## Computed band gap and lattice parameter a of crystals with the half-Heusler structure

Here are 16 crystals with the half-Heusler structure with their band gap and lattice parameter a, calculated with WC using Quantum ESPRESSO 7.5. Only the mean atomic mass is not a result of the calculations, since it follows from the formula.

\begin{tabular}{lrrr}
\hline
crystal & mean atomic mass (u) & band gap (eV) & a (Å) \\
\hline
VIrSi & 90.4 & 0.15 & 5.702 \\
ZrCoBi & 119.7 & 1.01 & 6.147 \\
TiCoBi & 105.3 & 0.93 & 5.957 \\
LiZnP & 34.4 & 1.15 & 5.691 \\
ScPdSb & 91.0 & 0.29 & 6.300 \\
HfCoSi & 88.5 & 0.00 & 5.741 \\
VPtSi & 91.4 & 0.00 & 5.768 \\
MnCuSb & 80.1 & 0.00 & 5.988 \\
ScPtSb & 120.6 & 0.66 & 6.319 \\
MnNiSb & 78.5 & 0.00 & 5.829 \\
HfCoBi & 148.8 & 1.00 & 6.133 \\
ZrSeO & 62.1 & 0.88 & 5.930 \\
MnPdSb & 94.4 & 0.00 & 6.137 \\
LiCdP & 50.1 & 0.58 & 6.053 \\
TiCoSb & 76.2 & 1.10 & 5.818 \\
ZrSO & 46.4 & 1.09 & 5.730 \\
\hline
\end{tabular}

Down the group, the band gap shows no steady trend: TiCoBi 0.93 eV, ZrCoBi 1.01 eV, HfCoBi 1.00 eV. For these crystals, the mean atomic mass does not follow the band gap in any obvious way. The 3 crystals that contain manganese have a mean band gap of 0.00 eV, and the others one of 0.68 eV. Keep in mind that WC tends to give band gaps smaller than those measured.